## Calculated effective hole mass and minimum direct gap for crystals that contain sulfur

The effective hole mass and minimum direct gap of 7 crystals that contain sulfur were calculated with WC, using SIESTA, and are collected in the table. Geometries were taken from a prior relaxation with PBE+D3(BJ).

| crystal | hole mass (mₑ) | minimum direct gap (eV) |
|---|---|---|
| Hf3TiS8 (P2/m) | 0.566 | 0.44 |
| Hf3PtS8 (P2/m) | 0.581 | 0.99 |
| Hf3SnS8 (P2/m) | 0.616 | 1.00 |
| ZrHf3S8 (P2/m) | 0.619 | 0.84 |
| WSeS (R3m) | 0.683 | 1.84 |
| W2Mo2SeS7 (Pm) | 0.705 | 1.37 |
| PtSnS4 (P-3m1) | 1.293 | 1.23 |

A larger minimum direct gap generally goes with a larger effective hole mass in this set. Comparing WSeS with PtSnS4 gives a counterexample. The minimum direct gap of WSeS (1.84 eV) exceeds that of PtSnS4 (1.23 eV), while the effective hole mass of WSeS (0.683 mₑ) is smaller than that of PtSnS4 (1.293 mₑ).